Worked example: lattice parameter a, band gap, width of the top valence band and density of crystals with the antifluorite structure

We start from 7 crystals with the antifluorite structure. For each of them the table gives the lattice parameter a, band gap, width of the top valence band and density, calculated at the PBEsol level with the unnamed plane-wave code.

```json
[
  {"crystal": "Li2Se", "a (Å)": 5.945, "band gap (eV)": 2.8, "top valence band width (eV)": 1.9, "density (g/cm³)": 2.94},
  {"crystal": "Na2S", "a (Å)": 6.501, "band gap (eV)": 2.4, "top valence band width (eV)": 0.6, "density (g/cm³)": 1.89},
  {"crystal": "Na2Te", "a (Å)": 7.247, "band gap (eV)": 2.0, "top valence band width (eV)": 0.8, "density (g/cm³)": 3.03},
  {"crystal": "K2Te", "a (Å)": 8.091, "band gap (eV)": 2.2, "top valence band width (eV)": 0.1, "density (g/cm³)": 2.58},
  {"crystal": "K2Se", "a (Å)": 7.610, "band gap (eV)": 2.1, "top valence band width (eV)": 0.2, "density (g/cm³)": 2.37},
  {"crystal": "Li2S", "a (Å)": 5.655, "band gap (eV)": 3.2, "top valence band width (eV)": 1.9, "density (g/cm³)": 1.69},
  {"crystal": "Mg2Ge", "a (Å)": 6.364, "band gap (eV)": 0.1, "top valence band width (eV)": 2.7, "density (g/cm³)": 3.12}
]
```

Of the crystals in the table, Li2S has the largest band gap, 3.2 eV, and Mg2Ge has the smallest, 0.1 eV. In most cases, the crystal with the higher density has the smaller band gap. Li2Se and K2Se go against this. The density is higher for Li2Se (2.94 g/cm³) than for K2Se (2.37 g/cm³), whereas the band gap of Li2Se, 2.8 eV, is larger than that of K2Se, 2.1 eV.